### Table of defect formation energy, maximum shift of a host atom and outward shift of the neighbours for point defects in crystals that contain gallium

In this exercise we work with 10 point defects in crystals that contain gallium, whose defect formation energy, maximum shift of a host atom and outward shift of the neighbours were computed at the PET-MAD-S 1.6 level in UPET 0.3.1.

| crystal | crystal structure | defect | defect formation energy (eV) | max. shift of a host atom (Å) | mean outward shift of neighbours (Å) |
|---|---|---|---|---|---|
| GaCuO2 | P6_3/mmc | Ga vacancy, cell of 31 atoms | 7.6 | 0.15 | 0.15 |
| AlGaAg2Se4 | I-4 | Al vacancy, cell of 31 atoms | 4.4 | 0.27 | −0.16 |
| Ga4P3N | P-43m | N vacancy, cell of 31 atoms | 2.7 | 0.15 | 0.15 |
| AlGaIn2Sb2As2 | Pmm2 | In vacancy, cell of 31 atoms | 2.4 | 0.56 | −0.34 |
| Ga3Ru | P4_2/mnm | Ga vacancy (3-fold site), cell of 31 atoms | 1.7 | 0.23 | 0.08 |
| GaCd2AgSe4 | Pmn2_1 | Ag vacancy, cell of 31 atoms | 0.7 | 0.26 | −0.17 |
| Al2Ga3Sb4As | Imm2 | Ga-on-Al antisite (next to 2 As and 2 Sb), cell of 50 atoms | 0.2 | 0.01 | 0.00 |
| AlGa2InSb4 | Cm | Ga-on-Al antisite, cell of 32 atoms | 0.1 | 0.01 | 0.00 |
| Al2Ga2PN3 | Cm | N-on-P antisite, cell of 32 atoms | −2.5 | 0.33 | −0.25 |
| Al2GaInN4 | P-42m | Al-on-In antisite, cell of 32 atoms | −3.3 | 0.19 | −0.19 |

Among the crystals, 6 contain aluminium. Their mean outward shift of the neighbours is −0.16 Å, while that of the others is 0.05 Å. Maximum shift of a host atom and outward shift of the neighbours tend to move in opposite directions here, a larger maximum shift of a host atom mostly coming with a smaller outward shift of the neighbours. Against the tendency, the Ga vacancy in GaCuO2 combines a larger maximum shift of a host atom than the Ga-on-Al antisite in Al2Ga3Sb4As (0.15 Å against 0.01 Å) with an outward shift of the neighbours that is larger (0.15 Å against 0.00 Å). Defect energies are given for neutral defects, with atoms exchanged with the pure elements.